## Calculated surface energy, band gap, electron affinity and ionisation energy for films that contain mercury

I ran PBEsol calculations in GPAW for 9 films that contain mercury, and the table collects their surface energy, band gap, electron affinity and ionisation energy.

```
crystal	crystal structure	film	surface energy (J/m²)	band gap (eV)	electron affinity (eV)	ionisation energy (eV)
HgCdTe2(11-20)	R3m	9.2 Å	0.2	0.979	4.118	5.097
CdHg2Te3(010)	Imm2	6.9 Å	0.2	1.051	4.056	5.108
Cd2Hg3Te4Se(100)	Imm2	9.1 Å	0.2	0.891	4.235	5.126
Hg2TeSe(110)	Pmc2_1	3.9 Å	0.1	0.953	4.211	5.164
CdHg2Se3(11-20)	P3m1	6.5 Å	0.3	0.918	4.467	5.386
Hg2SeS(010)	Cm	10.6 Å	0.2	0.734	4.748	5.481
Mg3HgTe3S(11-20)	P3m1	8.9 Å	0.3	1.737	3.766	5.503
HgS(110)	zinc blende	8.4 Å	0.2	0.736	4.820	5.557
HgCdSe2(11-20)	P3m1	8.7 Å	0.2	1.119	4.515	5.634
```

The largest band gap in the table belongs to Mg3HgTe3S(11-20) (1.737 eV), the smallest to Hg2SeS(010) (0.734 eV). Crystals with a larger electron affinity mostly have a smaller band gap, though not in every case. One exception is HgCdSe2(11-20): its electron affinity is larger than that of Hg2TeSe(110) (4.515 eV against 4.211 eV), yet its band gap is larger (1.119 eV against 0.953 eV).